The following table summarises the work function, surface energy and density of states near the Fermi level of 7 films with (110) faces that contain silicon, each calculated with r2SCAN as implemented in VASP.

| crystal | crystal structure | film | work function (eV) | surface energy (J/m²) | DOS within 0.2 eV of the Fermi level (states/eV per atom) |
|---|---|---|---|---|---|
| IrRuSi2(110) | P4/mmm | 10.5 Å | 4.8 | 0.548 | 0.33 |
| SrSi2(110) | I4_1/amd | 14.0 Å | 3.3 | 0.720 | 0.32 |
| MgIr2Si(110) | Heusler | 8.4 Å | 4.5 | 1.510 | 0.46 |
| PtSi(110) | Pnma | 6.1 Å | 5.0 | 1.546 | 0.35 |
| TiSi2(110) | Fddd | 8.2 Å | 4.0 | 2.299 | 0.54 |
| VWSi4(110) | C2/m | 5.9 Å | 5.0 | 2.347 | 0.60 |
| RuMoSi(110) | half-Heusler | 10.2 Å | 4.4 | 2.632 | 0.55 |

In most cases, a higher density of states near the Fermi level goes together with a higher surface energy. A comparison of IrRuSi2(110) with SrSi2(110) runs against this tendency: IrRuSi2(110) has a higher density of states near the Fermi level (0.33 states/eV per atom against 0.32 states/eV per atom), and yet its surface energy, 0.548 J/m², is lower than the 0.720 J/m² of SrSi2(110). The density of states near the Fermi level is highest for VWSi4(110) (0.60 states/eV per atom) and lowest for SrSi2(110) (0.32 states/eV per atom).